Each row of the table is one of 19 point defects in crystals that contain lanthanum, with its density of states near the Fermi level, distance to the site's neighbours and change in volume per atom as obtained from r2SCAN calculations in the unnamed code.

| crystal | crystal structure | defect | DOS within 0.4 eV of the Fermi level (states/eV per atom) | mean distance to neighbours (Å) | change in volume (%) |
|---|---|---|---|---|---|
| LaNiO3 | R-3c | Br-doped, cell of 40 atoms | 0.11 | 2.23 | 5.0 |
| La2BiO2 | I4/mmm | S-doped, cell of 25 atoms | 0.18 | 2.65 | 3.7 |
| LaNi2P2 | I4/mmm | 5.56% S | 0.55 | 2.49 | 2.1 |
| LaIrGe | I4_1md | Pb-doped, cell of 30 atoms | 0.65 | 2.71 | 2.0 |
| LaY | P3m1 | 7.14% K | 1.43 | 3.84 | 1.7 |
| La3AlO | Pm-3m | N-doped, cell of 40 atoms | 0.60 | 2.50 | 0.5 |
| LaScPd6 | P4/mmm | Au-doped, cell of 32 atoms | 0.32 | 2.86 | 0.4 |
| LaRu4P12 | Im-3 | Mn-doped, cell of 34 atoms | 0.14 | 2.38 | 0.1 |
| LaIrGe3 | I4mm | 16.7% Ga | 0.30 | 2.60 | −0.1 |
| La5Pb3 | P6_3/mcm | Al-doped, cell of 32 atoms | 0.89 | 3.57 | −0.4 |
| Ba4LaRu3O12 | C2/m | Mn-doped, cell of 40 atoms | 0.24 | 1.93 | −0.4 |
| LaPd2As2 | I4/mmm | Cu-doped, cell of 25 atoms | 0.31 | 2.48 | −0.5 |
| LaNbInC | P6_3mc | 12.5% Al | 0.58 | 3.42 | −0.8 |
| La4InTe3 | I4/mmm | Zn-doped, cell of 32 atoms | 0.51 | 3.18 | −0.8 |
| La2CuO4 | Cmce | 6.25% N | 0.17 | 1.87 | −0.8 |
| La3Sc | Imm2 | 20% Hf | 1.54 | 3.54 | −1.3 |
| LaCu2Ge2 | I4/mmm | 25% Si | 0.27 | 2.40 | −1.5 |
| LaZn | CsCl type | Zr-doped, cell of 32 atoms | 0.91 | 2.96 | −2.2 |
| LaAu | Cmcm | 25% Y, −0.5% biaxial strain in the (001) plane | 0.73 | 3.14 | −2.7 |

The highest density of states near the Fermi level in the table belongs to La3Sc with 20% Hf (1.54 states/eV per atom), and the lowest to Br-doped LaNiO3 (0.11 states/eV per atom). As a general tendency, the distance to the site's neighbours and the density of states near the Fermi level rise together: crystals whose distance to the site's neighbours is larger usually have a higher density of states near the Fermi level. One exception is S-doped La2BiO2 compared with Cu-doped LaPd2As2: its distance to the site's neighbours is larger, 2.65 Å against 2.48 Å, but its density of states near the Fermi level of 0.18 states/eV per atom is lower than the 0.31 states/eV per atom of Cu-doped LaPd2As2. Au-doped LaScPd6 and N-doped La3AlO also depart from the tendency: the distance to the site's neighbours is larger for Au-doped LaScPd6 (2.86 Å) than for N-doped La3AlO (2.50 Å), whereas the density of states near the Fermi level is lower for Au-doped LaScPd6 (0.32 states/eV per atom) than for N-doped La3AlO (0.60 states/eV per atom). The 5 crystals that contain oxygen have a mean density of states near the Fermi level of 0.26 states/eV per atom, against 0.65 states/eV per atom for the rest.